Crystals of four elements: bulk modulus, density and Poisson's ratio

The following 8 crystals of four elements were calculated with MACE-MPA-0 in MACE, and the table gives their bulk modulus, density and Poisson's ratio. Mean atomic masses follow from the formula of each crystal and are not results of the calculations.

```
crystal,bulk modulus (GPa),density (g/cm³),mean atomic mass (u),Poisson's ratio
YScAlN3 (P2/m),180.06,4.84,33.8,0.2466
SiGePb2O8 (Cmm2),155.82,7.69,53.6,0.2833
Sc2TeSeO (P1),45.95,5.15,62.5,0.2878
Al2In6Sb5As3 (C2),45.45,5.12,98.5,0.3134
Sr2TaRuO6 (P4/mmm),159.26,6.92,55.3,0.3183
V2WMoO8 (P1),185.33,6.54,42.5,0.3265
Cd4Te2SeS (Pmm2),38.75,5.27,102.0,0.3445
CuAgBi2O4 (P-6m2),80.46,7.47,81.7,0.3926
```

V2WMoO8 has the highest bulk modulus in this set (185.33 GPa). The lowest value is that of Cd4Te2SeS (38.75 GPa). In general, the mean atomic mass is lower where the bulk modulus is higher. The relation is a tendency, not a rule. The tendency does not hold for Sr2TaRuO6 compared with SiGePb2O8. With a higher bulk modulus (159.26 GPa, against 155.82 GPa for SiGePb2O8), Sr2TaRuO6 has a higher mean atomic mass, 55.3 u against 53.6 u. A similar bulk modulus does not imply a similar mean atomic mass: Sc2TeSeO and Al2In6Sb5As3 have bulk moduli of 45.95 GPa and 45.45 GPa, but mean atomic masses of 62.5 u and 98.5 u.